**Results for crystals of space group I-4: mean nearest-neighbour distance and band gap**

Each row of the table is one of 8 crystals of space group I-4. The columns hold mean nearest-neighbour distance and band gap, and these were computed in CP2K with rev-vdW-DF2.

```
crystal	mean nearest-neighbour distance (Å)	band gap (eV)
Cu2ZnSnS4	2.341	0.0
Cu2ZnSnSe4	2.468	0.0
LiZnPTe4	2.579	0.2
AlGaCdS4	2.319	2.3
HfSi5N8	1.765	3.4
BAsO4	1.524	4.1
BNO4	1.416	6.0
BPO4	1.489	7.2
```

On the whole, a larger mean nearest-neighbour distance goes with a smaller band gap in this table. A few crystals may not follow this. Not every pair fits. Compare LiZnPTe4 (mean nearest-neighbour distance 2.579 Å, band gap 0.2 eV) with Cu2ZnSnS4 (mean nearest-neighbour distance 2.341 Å, band gap 0.0 eV). The mean nearest-neighbour distance is larger for LiZnPTe4, and yet the band gap is larger.